# The formation energy and effective hole mass of crystals that contain silicon

This table collects calculated values of formation energy and effective hole mass for 10 crystals that contain silicon. The calculations used LDA as implemented in VASP 6.6.1.

| crystal | structure | formation energy (eV/atom) | hole mass (mₑ) |
|---|---|---|---|
| Si7Ge8Sn | F-43m | 0.036 | 0.14 |
| SiGeS4 | I4_1/a | −0.540 | 0.91 |
| Si5GeN8 | Pm | −1.278 | 1.07 |
| MgSiN2 | Pna2_1 | −1.524 | 1.39 |
| Zn2SiO4 | I-42m | −2.330 | 1.68 |
| Si3SnO8 | R3m | −2.647 | 2.13 |
| HfSi2GeN4O2 | P1 | −1.752 | 2.15 |
| Li4SiO4 | Cmcm | −2.684 | 2.64 |
| Si2CO6 | C2 | −2.507 | 2.80 |
| Ba3TaGa3Si2O14 | P321 | −3.013 | 2.96 |

Among these crystals, Si7Ge8Sn reaches the highest formation energy. The crystal with the lowest formation energy is Ba3TaGa3Si2O14. The formation energy and the effective hole mass broadly run in opposite directions. One exception is HfSi2GeN4O2. Its formation energy of −1.752 eV/atom exceeds the −2.330 eV/atom of Zn2SiO4, but its effective hole mass (2.15 mₑ) is larger than that of Zn2SiO4 (1.68 mₑ). Of the crystals in the table, 6 contain oxygen. Their formation energy averages −2.489 eV/atom, against −0.827 eV/atom for the others.